The following table holds the minimum optical phonon frequency, volume per atom, maximum zone-centre phonon frequency without LO shift and density of 8 crystals of space group P3m1. The values come from calculations in SevenNet with SevenNet-0.

<table>
<tr><th>crystal</th><th>min. optical phonon at Γ (cm⁻¹)</th><th>volume per atom (Å³)</th><th>max. phonon at Γ, no LO shift (cm⁻¹)</th><th>density (g/cm³)</th></tr>
<tr><td>CoNiRuGe6</td><td>36.63</td><td>16.15</td><td>226</td><td>7.48</td></tr>
<tr><td>Al6NiCuPt2</td><td>48.89</td><td>15.41</td><td>318</td><td>7.27</td></tr>
<tr><td>CoCuSbP</td><td>48.53</td><td>15.73</td><td>304</td><td>7.26</td></tr>
<tr><td>ZrHfTiO6</td><td>-67.21</td><td>10.58</td><td>615</td><td>7.21</td></tr>
<tr><td>FeNiO2</td><td>-100.22</td><td>10.13</td><td>503</td><td>6.00</td></tr>
<tr><td>ZrHfSnS6</td><td>46.71</td><td>21.09</td><td>279</td><td>5.08</td></tr>
<tr><td>CdZnS2</td><td>58.77</td><td>23.16</td><td>294</td><td>4.34</td></tr>
<tr><td>Sc5BN6</td><td>-396.92</td><td>13.41</td><td>1198</td><td>3.30</td></tr>
</table>

Of all entries, CdZnS2 has the largest volume per atom (23.16 Å³) and FeNiO2 the smallest volume per atom (10.13 Å³). As a tendency, the crystals with the higher maximum zone-centre phonon frequencies without LO shift have the smaller volumes per atom. Compared with CoNiRuGe6, CdZnS2 has a higher maximum zone-centre phonon frequency without LO shift (294 cm⁻¹ against 226 cm⁻¹) but a volume per atom that is larger (23.16 Å³ against 16.15 Å³). This pair runs against the tendency. The table lists phonon frequencies, with imaginary frequencies entered as negative numbers. Any negative entry means the structure is not stable in this arrangement.